### Calculated electron affinity, band gap, ionisation energy and surface energy for films with (11-20) faces

For 8 films with (11-20) faces, the electron affinity, band gap, ionisation energy and surface energy were calculated at the PBEsol level in CP2K. The results are tabulated below.

```
crystal            crystal structure    film  electron affinity (eV)  band gap (eV)  ionisation energy (eV)  surface energy (J/m²)
SrCdF4(11-20)                   R-3m   5.9 Å                   2.610            3.9                     6.5                    0.5
ZnCdO2(11-20)                   P3m1  10.1 Å                   5.166            0.6                     5.8                    0.7
CdSe(11-20)                NiAs type   4.1 Å                   4.765            1.3                     6.1                    0.2
ZnHg4Se5(11-20)                  R3m   8.5 Å                   4.633            0.8                     5.4                    0.2
GaIn2SbAs2(11-20)               P3m1   4.3 Å                   3.723            1.3                     5.0                    0.4
LaAlO3(11-20)                   R-3c   5.4 Å                   2.137            3.8                     5.9                    1.3
ZnS(11-20)                       R3m   7.6 Å                   3.575            2.6                     6.2                    0.5
GaAlN2(11-20)                   P3m1   7.9 Å                   3.648            2.2                     5.8                    2.2
```

The band gap ranged from 0.6 eV for ZnCdO2(11-20) to 3.9 eV for SrCdF4(11-20). A larger electron affinity mostly went together with a smaller band gap. Against the tendency, SrCdF4(11-20) shows a larger electron affinity than LaAlO3(11-20) (2.610 eV vs. 2.137 eV), while its band gap is larger (3.9 eV vs. 3.8 eV). Averaged over the 3 crystals that contain zinc, the band gap was 1.3 eV. For the rest it was 2.5 eV.